The 14 films with (001) faces in the following table are characterised by their work function and surface energy, each value being the result of a calculation with PBEsol in VASP 6.6.1.

| crystal | crystal structure | film | work function (eV) | surface energy (J/m²) |
|---|---|---|---|---|
| YNi(001) | Pnma | 10.8 Å | 3.167 | 1.4 |
| TiSi2(001) | Fddd | 17.0 Å | 3.726 | 2.1 |
| MgZn2(001) | C2/c | 7.2 Å | 3.818 | 0.6 |
| WMo2(001) | I4/mmm | 9.4 Å | 3.968 | 3.6 |
| Al2Ga(001) | C2/c | 11.5 Å | 4.188 | 0.9 |
| CoNiSiGe(001) | P2_1/m | 17.6 Å | 4.488 | 1.9 |
| ZrNi4As2(001) | P4_2/mnm | 3.7 Å | 4.625 | 1.7 |
| Ga3Os(001) | P4_2/mnm | 16.9 Å | 4.650 | 2.1 |
| Si(001) | I4_1/amd | 8.6 Å | 4.756 | 1.2 |
| CrB(001) | Cmcm | 14.5 Å | 4.824 | 4.3 |
| YCrO4(001) | I4_1/a | 8.4 Å | 4.891 | 0.7 |
| PtIr3(001) | Pmmn | 10.9 Å | 4.974 | 3.3 |
| PdSeS(001) | P2_1/c | 11.1 Å | 5.086 | 0.7 |
| Pd(001) | fcc | 15.5 Å | 5.225 | 1.9 |

No clear connection between the surface energy and the work function can be made out in this table. Of the crystals listed, Pd(001) has the largest work function, 5.225 eV, and YNi(001) the smallest, at 3.167 eV.